The table below lists the maximum gap near the Fermi level and maximum atomic spin moment of 8 point defects in crystals that contain silicon, all calculated with optB88-vdW in VASP. Before these calculations, the crystal structures had been relaxed with PBEsol.

```
crystal       crystal structure                                      defect  max. gap near the Fermi level (eV)  max. spin moment of an atom (μB)
SiSn3O8                    Cmmm                   N-doped, cell of 24 atoms                               1.049                             0.569
Si3Ge3N8                    P-6  N vacancy (next to 3 Ge), cell of 27 atoms                               1.599                             0.127
Si2GeN4                      Pm                   C-doped, cell of 28 atoms                               1.873                             0.365
ScInSi2O7                    C2                   N-doped, cell of 33 atoms                               2.105                             0.507
Mg4Si2GeSnN8                 P1  Mg vacancy (site 2 of 4), cell of 31 atoms                               2.227                             0.314
Ca3SiO5                     R3m                   N-doped, cell of 27 atoms                               3.337                             0.425
Mg2SiGeO6                    R3                Ge vacancy, cell of 39 atoms                               3.948                             0.466
SiO2                     P3_121                                     5.56% N                               3.998                             0.540
```

- At one end of the range stands SiO2 with 5.56% N, with a maximum gap near the Fermi level of 3.998 eV, and at the other N-doped SiSn3O8, with 1.049 eV.
- The maximum gap near the Fermi level does not follow the maximum atomic spin moment in any recognizable way across these crystals.
- The 5 crystals that contain oxygen have a mean maximum gap near the Fermi level of 2.887 eV, compared with 1.900 eV for the rest.